Computed density of states near the Fermi level and work function for films with (100) faces

For 12 films with (100) faces, we calculated density of states near the Fermi level and work function with r2SCAN in VASP. The results are in the table. The relaxed structures come from PBEsol.

| crystal | crystal structure | film | DOS within 0.2 eV of the Fermi level (states/eV per atom) | work function (eV) |
|---|---|---|---|---|
| PtRu3(100) | Imm2 | 8.1 Å | 1.41 | 4.749 |
| NbMo2(100) | Fmmm | 4.8 Å | 1.36 | 3.869 |
| TiW(100) | Cmmm | 11.0 Å | 1.20 | 3.849 |
| CaSi(100) | Cmcm | 4.5 Å | 1.02 | 3.183 |
| CoCu(100) | C2/m | 12.1 Å | 0.60 | 4.850 |
| NbWSi4(100) | Cmmm | 4.6 Å | 0.55 | 4.298 |
| Ti2PtIrSi4(100) | – | 8 Å, Pt at the surface | 0.53 | 4.469 |
| Ti2SiGe(100) | C2/m | 4.3 Å | 0.43 | 3.644 |
| ScHf3Si4(100) | – | 14 Å, Sc at the surface | 0.41 | 2.199 |
| TiNbSi4(100) | Pmma | 5.4 Å | 0.39 | 4.601 |
| Al3Cu4(100) | C2/m | 4.2 Å | 0.38 | 4.481 |
| Pd2SiGe(100) | P2_1 | 14.8 Å | 0.35 | 4.644 |

The work function and the density of states near the Fermi level show no clear relation in this table. Of the crystals, 7 contain silicon. Their mean density of states near the Fermi level is 0.53 states/eV per atom, against 0.99 states/eV per atom for the others.